This entry collects maximum gap near the Fermi level and change in volume per atom of 10 point defects in crystals that contain phosphorus, each obtained with PBEsol in the unnamed code.

| crystal | crystal structure | defect | max. gap near the Fermi level (eV) | change in volume (%) |
|---|---|---|---|---|
| In4AsP3 | Cm | Cd-doped, cell of 32 atoms | 0.33 | -0.285 |
| AlGaIn2As2P2 | Cm | Sn-doped, cell of 32 atoms | 0.50 | 0.908 |
| AlInAsP | R3m | S-doped, +3% biaxial strain in the (0001) plane, cell of 28 atoms | 0.52 | 0.002 |
| BaLiP | P-62m | 16.7% Se | 0.61 | 0.257 |
| Ga5As4P | Cm | Ge-doped, cell of 50 atoms | 0.64 | 0.033 |
| Ga4AsP3 | Amm2 | Ge-doped, cell of 32 atoms | 0.92 | 0.562 |
| Al4Ga4As3P5 | Cm | Si-doped, cell of 32 atoms | 0.97 | 0.626 |
| Al5In3P8 | Cm | Sb-doped, cell of 32 atoms | 1.16 | 2.284 |
| Zn2PN3 | Cmc2_1 | 25% Hg | 1.51 | 6.354 |
| Mg2PN3 | Cmc2_1 | Na-doped, cell of 48 atoms | 3.52 | 0.975 |

Zn2PN3 with 25% Hg has the largest change in volume per atom in the table (6.354 %), and Cd-doped In4AsP3 has the smallest change in volume per atom (-0.285 %). The change in volume per atom tends to follow the maximum gap near the Fermi level: a larger maximum gap near the Fermi level usually comes with a larger change in volume per atom.

Ge-doped Ga5As4P and Sn-doped AlGaIn2As2P2 go against this tendency: Ge-doped Ga5As4P has the larger maximum gap near the Fermi level (0.64 eV against 0.50 eV), yet its change in volume per atom is smaller (0.033 % against 0.908 %). The mean change in volume per atom is 0.308 % for the 6 crystals that contain arsenic and 2.467 % for all others.